Computed density of states near the Fermi level, maximum atomic spin moment and degree of spin polarisation near the Fermi level for crystals that contain boron

Listed below are 8 crystals that contain boron together with their density of states near the Fermi level, maximum atomic spin moment and degree of spin polarisation near the Fermi level. These values were obtained from r2SCAN calculations in GPAW 26.7.0. Prior to these calculations, all structures were relaxed with PBEsol.

```
crystal,structure,DOS within 0.2 eV of the Fermi level (states/eV per atom),max. spin moment of an atom (μB),degree of spin polarisation (%)
Al2FeB6,C2/m,0.16,2.5,4.8
HfMnB,P-62m,0.31,2.1,8.6
Fe2B,I4/mcm,0.49,2.4,36.7
FeCoB2,Pmc2_1,0.36,1.5,45.2
Mn2AlB2,Cmmm,0.32,0.5,49.6
CoNiB,Ima2,0.70,1.3,51.7
FePdB,Ima2,0.40,2.7,51.9
FeNiB,Ima2,0.54,2.4,59.9
```

At 0.70 states/eV per atom, the density of states near the Fermi level of CoNiB is the highest in this set. That of Al2FeB6, at 0.16 states/eV per atom, is the lowest. The data indicate that density of states near the Fermi level and degree of spin polarisation near the Fermi level tend to increase together. A higher density of states near the Fermi level is mostly accompanied by a higher degree of spin polarisation near the Fermi level. This does not hold for Fe2B and Mn2AlB2. The density of states near the Fermi level is 0.49 states/eV per atom for Fe2B and 0.32 states/eV per atom for Mn2AlB2, whereas the degree of spin polarisation near the Fermi level is 36.7 % for Fe2B and 49.6 % for Mn2AlB2, so that the degree of spin polarisation near the Fermi level of Fe2B is lower.